I used VASP with r2SCAN to calculate the formation energy, mean nearest-neighbour distance and density for 7 crystals of space group Pmn2_1 that contain silicon. The table gives the values I obtained.

| crystal | formation energy (eV/atom) | mean nearest-neighbour distance (Å) | density (g/cm³) |
|---|---|---|---|
| ScNbRu2Si2 | -0.8268 | 2.53 | 7.2 |
| HfTi3Si4 | -0.8001 | 2.50 | 5.9 |
| ZrNiSi2 | -0.6438 | 2.45 | 6.0 |
| HfNiSi2 | -0.5679 | 2.44 | 8.8 |
| TiNiSi2 | -0.5445 | 2.40 | 5.3 |
| NiPdSiGe | -0.3727 | 2.37 | 7.8 |
| Ni4SiGe3 | -0.3189 | 2.31 | 7.7 |

If I sort the crystals by mean nearest-neighbour distance, the order is exactly the reverse of their order by formation energy, without any exception.